# Gold-doped crystals and their calculated change in volume per atom, substitution energy and distance to the site's neighbours

We list 12 gold-doped crystals in the table below. Each row shows the change in volume per atom, substitution energy and distance to the site's neighbours of one crystal. These values were computed with MACE-MPA-0 in MACE 0.3.16.

```
crystal,crystal structure,defect,change in volume (%),substitution energy (eV),mean distance to neighbours (Å)
GeTe,R3m,"Au-doped, cell of 32 atoms",0.8,0.31,3.1619
BeTeO4,I-4,"Au-doped, cell of 30 atoms",8.5,6.13,2.0390
Cu3Pd,Cu3Au type,"Au-doped, cell of 32 atoms",0.6,0.27,2.6610
Al5Cu,Cmmm,"Au-doped, cell of 36 atoms",1.0,-0.40,2.8448
Pd2Si,antifluorite,"Au-doped, cell of 24 atoms",0.9,1.09,2.5282
SrIr2,cubic Laves,"Au-doped, cell of 24 atoms",1.2,-0.60,2.8541
AlPt3,P4/mbm,"Au-doped, cell of 32 atoms",0.4,0.58,2.8720
ScAg,CsCl type,"Au-doped, cell of 32 atoms",-0.2,-1.10,2.9523
Zr2Ag,I4/mmm,"Au-doped, cell of 27 atoms",-0.2,-0.95,3.1134
SrCu2As2,I4/mmm,"Au-doped, cell of 25 atoms",1.9,0.12,2.6355
Fe3Ni13,P-6m2,"Au-doped, cell of 48 atoms",1.5,0.66,2.5885
LuScPt2Bi2,R3m,"Au-doped, cell of 24 atoms",1.1,1.24,2.9231
```

Crystals with a larger distance to the site's neighbours mostly have a smaller change in volume per atom. Au-doped LuScPt2Bi2 and Au-doped Cu3Pd form an exception. Au-doped LuScPt2Bi2 has the larger distance to the site's neighbours of the two, with 2.9231 Å against 2.6610 Å. Its change in volume per atom, however, is larger, with 1.1 % against 0.6 %.

We consider neutral defects only. Each energy assumes that atoms are exchanged with the pure elements.